The following table gathers 18 crystals that contain titanium, together with their density and volume per atom as calculated at the PET-OMat-S level in UPET. Only the mean atomic mass stands apart here, as it is obtained from the formula and not from the calculations.

| crystal | structure | density (g/cm³) | volume per atom (Å³) | mean atomic mass (u) |
|---|---|---|---|---|
| Ti2NCl | P-6m2 | 4.766 | 12.647 | 36 |
| TiMnB | Fmmm | 6.090 | 10.325 | 38 |
| Ti3WO8 | Cmmm | 5.666 | 11.123 | 38 |
| Ti2TaVO8 | P1 | 5.633 | 11.193 | 38 |
| Ti2NbCN2 | I4/mmm | 6.136 | 10.314 | 38 |
| ZrTiN2 | P-3m1 | 6.363 | 10.902 | 42 |
| TiNbV2Si4 | Pmmm | 5.191 | 14.195 | 44 |
| TiMoS4 | P-4m2 | 4.179 | 18.018 | 45 |
| Ti2GaSeS2 | C2 | 5.004 | 17.066 | 51 |
| HfTi2VSi4 | Pmm2 | 5.950 | 15.262 | 55 |
| Hf3TiO8 | P-4m2 | 8.957 | 10.989 | 59 |
| TiCoGe | P-62m | 7.213 | 13.768 | 60 |
| HfTi2MoSi4 | Pmm2 | 6.437 | 15.559 | 60 |
| TiZnGa2 | P4/mmm | 6.823 | 15.375 | 63 |
| Zr2TiTaSi4 | Pm | 6.623 | 16.409 | 65 |
| TiTa2NbB4 | P2/m | 9.409 | 12.043 | 68 |
| TiAlW | P-6m2 | 8.911 | 16.069 | 86 |
| TiTa4VC4 | C2/m | 11.784 | 12.269 | 87 |

If you plot the density against the mean atomic mass, most points follow a rising trend, so a higher mean atomic mass usually means a higher density. Contrary to this tendency, Ti2GaSeS2 has a higher mean atomic mass than Ti2NbCN2 (51 u against 38 u), while its density is lower (5.004 g/cm³ against 6.136 g/cm³).

For Ti2GaSeS2, the heavier atoms are outweighed by the room they take up, with a volume per atom of 17.066 Å³ against 10.314 Å³ for Ti2NbCN2. Dividing mass by volume per atom then gives Ti2GaSeS2 the lower density. Of all the crystals here, TiTa4VC4 has the highest density (11.784 g/cm³), while TiMoS4 has the lowest (4.179 g/cm³). Grouping the crystals gives the following means for the density: 8.362 g/cm³ for the 4 that contain tantalum, and 6.263 g/cm³ for the remainder.